### Calculated surface energy and mean nearest-neighbour distance for a set of films with (100) faces

Here we give the surface energy and mean nearest-neighbour distance for 12 films with (100) faces. These are calculated values, obtained with SevenNet-l3i5 in SevenNet.

```
crystal,crystal structure,film,surface energy (J/m²),mean nearest-neighbour distance (Å)
Ca6MgAu(100),C2/m,11.8 Å,0.17,2.9819
LaNbSi2O8(100),I-4m2,7.0 Å,0.44,1.7429
Ag3Sn(100),Pmmn,4.9 Å,0.52,2.9625
NaMnP(100),P4/nmm,3.8 Å,0.86,2.3971
MnGaGe(100),P4/nmm,3.9 Å,0.87,2.5606
ZrO2(100),Pca2_1,10.5 Å,1.07,2.0395
HfO2(100),P4_2/nmc,8.9 Å,1.40,2.0584
HfTiSi3Ge(100),C2,4.3 Å,1.48,2.5323
HfNi2Si2(100),I4/mmm,3.8 Å,1.63,2.3541
Ta6Nb(100),C2/m,5.1 Å,2.18,2.7410
W2MoSi6(100),C2/m,5.9 Å,2.27,2.4408
NbMo(100),Cmmm,9.7 Å,2.51,2.7011
```

The surface energy ranges from 0.17 J/m² for Ca6MgAu(100) to 2.51 J/m² for NbMo(100). The mean nearest-neighbour distance and the surface energy appear to vary independently here. NaMnP(100) and W2MoSi6(100) have nearly the same mean nearest-neighbour distance (2.3971 Å and 2.4408 Å), but their surface energy differs clearly: 0.86 J/m² against 2.27 J/m².